# Results for crystals of space group C2/m: bulk modulus and formation energy

We calculated the bulk modulus and formation energy of 7 crystals of space group C2/m with MACE-MPA-0+D3(BJ), using MACE. The results are collected in the table. The mean atomic mass column needs no calculation, since it follows from the formula alone.

```
crystal,mean atomic mass (u),bulk modulus (GPa),formation energy (eV/atom)
Ga2S5,42.82,30.20,-0.45
Ga2SeS4,49.52,27.58,-0.51
Sr2ZrHfO6,54.09,159.30,-3.57
YTaO4,55.64,148.21,-3.38
NbSeSBr2,72.75,34.13,-1.00
HfPt2Se6,115.83,44.08,-0.67
Bi2Sb2Te5S,133.15,34.14,-0.22
```

The bulk modulus ranges from 27.58 GPa for Ga2SeS4 to 159.30 GPa for Sr2ZrHfO6. As a rule, the formation energy is lower where the bulk modulus is higher, though the rule is not strict. Compare Bi2Sb2Te5S with Ga2SeS4. The bulk modulus of Bi2Sb2Te5S is higher (34.14 GPa against 27.58 GPa), while its formation energy is higher (-0.22 eV/atom against -0.51 eV/atom), contrary to the tendency. Averaged over the 4 crystals that contain sulfur, the bulk modulus is 31.51 GPa. The remaining crystals give a mean of 117.20 GPa.